**Table of Young's modulus and maximum zone-centre phonon frequency without LO shift, crystals of three elements**

For 10 crystals of three elements, the Young's modulus and maximum zone-centre phonon frequency without LO shift were calculated in UPET 0.3.1 with PET-OMAD-S. The results are tabulated here. Unlike the other columns, the mean atomic mass follows directly from the formula.

```
crystal	structure	Young's modulus (GPa)	max. phonon at Γ, no LO shift (cm⁻¹)	mean atomic mass (u)
VSi3C4	P3m1	308.68	884	22.91
AlMoN2	R-3m	546.85	776	37.74
CsRbH2	P4/mmm	19.99	641	55.10
VRuN	P4/nmm	390.54	598	55.34
Mg3ZnSe4	P3m1	39.60	315	56.77
Al4CuIr	I422	47.21	337	60.62
Zn2TeSe	R3m	63.74	211	84.33
Hf3MoN4	P-6m2	336.62	618	85.93
In4As3P	R3m	68.95	309	89.38
PtWSi	Pnma	209.85	421	135.67
```

In most cases, the mean atomic mass is lower where the maximum zone-centre phonon frequency without LO shift is higher. Hf3MoN4 runs against this: its maximum zone-centre phonon frequency without LO shift is higher than that of Mg3ZnSe4 (618 cm⁻¹ against 315 cm⁻¹), yet its mean atomic mass is higher (85.93 u against 56.77 u).